# Mean nearest-neighbour distance, formation energy, density and minimum direct gap of crystals that contain fluorine

Calculations with LDA in SIESTA give the mean nearest-neighbour distance, formation energy, density and minimum direct gap shown here. The set holds 10 crystals that contain fluorine.

\begin{tabular}{lrrrrr}
\hline
crystal & structure & mean nearest-neighbour distance (Å) & formation energy (eV/atom) & density (g/cm³) & minimum direct gap (eV) \\
\hline
BaZnAsF & P4/nmm & 2.57 & -2.0721 & 6.14 & 0.306 \\
SnF2 & fluorite & 2.47 & -2.5801 & 5.61 & 3.135 \\
SrF2 & Pnma & 2.42 & -4.3717 & 5.04 & 7.359 \\
NaTlF2 & R-3m & 2.41 & -2.3722 & 7.18 & 2.736 \\
Cd2HgF6 & Immm & 2.30 & -2.2180 & 7.77 & 2.061 \\
Cd2HgF6 & P-3m1 & 2.30 & -2.2832 & 7.76 & 1.977 \\
RbZnF3 & cubic perovskite & 2.19 & -2.9197 & 5.25 & 5.578 \\
NaMgF3 & cubic perovskite & 2.08 & -3.6079 & 3.04 & 6.512 \\
NaZnF3 & Pnma & 2.05 & -2.7798 & 4.37 & 4.158 \\
MgF2 & rutile & 1.96 & -3.8749 & 3.26 & 6.883 \\
\hline
\end{tabular}

In most cases, the minimum direct gap is smaller when the formation energy is higher. This is a tendency, not a law. Take Cd2HgF6 (Immm) and Cd2HgF6 (P-3m1). Cd2HgF6 (Immm) has the higher formation energy, −2.2180 eV/atom against −2.2832 eV/atom. But its minimum direct gap is larger, 2.061 eV against 1.977 eV. Of all the crystals here, SrF2 has the largest minimum direct gap. Its value is 7.359 eV. The smallest minimum direct gap is that of BaZnAsF, 0.306 eV.